For 14 gallium vacancies in crystals that contain gallium, the outward shift of the neighbours and maximum shift of a host atom were computed at the PET-OMat-S level in UPET and are listed here.

| crystal | crystal structure | defect | mean outward shift of neighbours (Å) | max. shift of a host atom (Å) |
|---|---|---|---|---|
| Sc2GaN3 | P3m1 | Ga vacancy (site 1 of 2), cell of 35 atoms | 0.49 | 0.597 |
| Al3Ga2AsP4 | Cm | Ga vacancy (site 1 of 2), cell of 29 atoms | -0.07 | 0.099 |
| ScZnGaO4 | R3m | Ga vacancy, cell of 27 atoms | 0.23 | 0.840 |
| Zr2Ga | I4/mcm | Ga vacancy, cell of 23 atoms | -0.02 | 0.048 |
| Ga5InP6 | Cm | Ga vacancy (site 3 of 3), cell of 35 atoms | -0.14 | 0.266 |
| Ga5As4P | R3m | Ga vacancy (site 2 of 5), cell of 29 atoms | -0.18 | 0.193 |
| Ga3AsP2 | P-4m2 | Ga vacancy (site 3 of 4), cell of 23 atoms | -0.07 | 0.087 |
| GaAgO2 | P6_3/mmc | Ga vacancy, cell of 31 atoms | 0.14 | 0.145 |
| Ga2AsN | P3m1 | Ga vacancy (3-fold site), cell of 35 atoms | 0.50 | 0.500 |
| AlGa3AsN3 | P3m1 | Ga vacancy (next to 4 N), cell of 31 atoms | 0.15 | 0.572 |
| GaInAs2 | P-4m2 | Ga vacancy, cell of 31 atoms | -0.25 | 0.275 |
| AlGa4As4P | Cm | Ga vacancy (site 4 of 4), cell of 29 atoms | -0.14 | 0.221 |
| AlGa4InP6 | P3m1 | Ga vacancy (site 2 of 4), cell of 35 atoms | -0.05 | 0.112 |
| GaSe | – | Ga vacancy (site 1 of 3), sheet, cell of 35 atoms | -0.36 | 0.742 |

Of the crystals in the table, the Ga vacancy in ScZnGaO4 had the largest maximum shift of a host atom (0.840 Å) and the Ga vacancy in Zr2Ga the smallest maximum shift of a host atom (0.048 Å). We found no clear connection between the maximum shift of a host atom and the outward shift of the neighbours of these crystals. For the 6 crystals that contain phosphorus, the mean maximum shift of a host atom came to 0.163 Å, compared with 0.465 Å for the others.